### Table of density and mean nearest-neighbour distance for crystals that contain copper

The table lists the density and mean nearest-neighbour distance of 10 crystals that contain copper, calculated with PBEsol in CP2K. The mean atomic mass needs no calculation beyond the formula.

```
crystal,density (g/cm³),mean nearest-neighbour distance (Å),mean atomic mass (u)
Hf4CuAu (C2/m),14.14,2.860,162
SrCuGe3 (Fmm2),6.03,2.638,74
NiCu4PdSn2 (Pmm2),9.50,2.624,82
Cu3Pd (Cu3Au type),9.99,2.594,74
CuW (Cmme),14.80,2.541,124
CaCu2Si2 (I4/mmm),4.67,2.516,45
InCuSe2 (I-42d),5.68,2.465,84
Ga2CuPSe2 (I-4m2),5.06,2.380,65
In4Cu3AgS8 (C2),4.84,2.337,63
CaCeCuO4 (Aem2),5.85,2.050,44
```

At 2.860 Å, the mean nearest-neighbour distance of Hf4CuAu is the largest in the table. At 2.050 Å, that of CaCeCuO4 is the smallest. Mean nearest-neighbour distance and mean atomic mass tend to rise together, with a larger mean nearest-neighbour distance mostly paired with a higher mean atomic mass. Compare SrCuGe3 with CuW: mean nearest-neighbour distance 2.638 Å against 2.541 Å, mean atomic mass 74 u against 124 u. The mean nearest-neighbour distance of SrCuGe3 is larger, and still its mean atomic mass is lower. For CuW, mean nearest-neighbour distance 2.541 Å and mean atomic mass 124 u, for CaCu2Si2, 2.516 Å and 45 u: close in mean nearest-neighbour distance, clearly apart in mean atomic mass.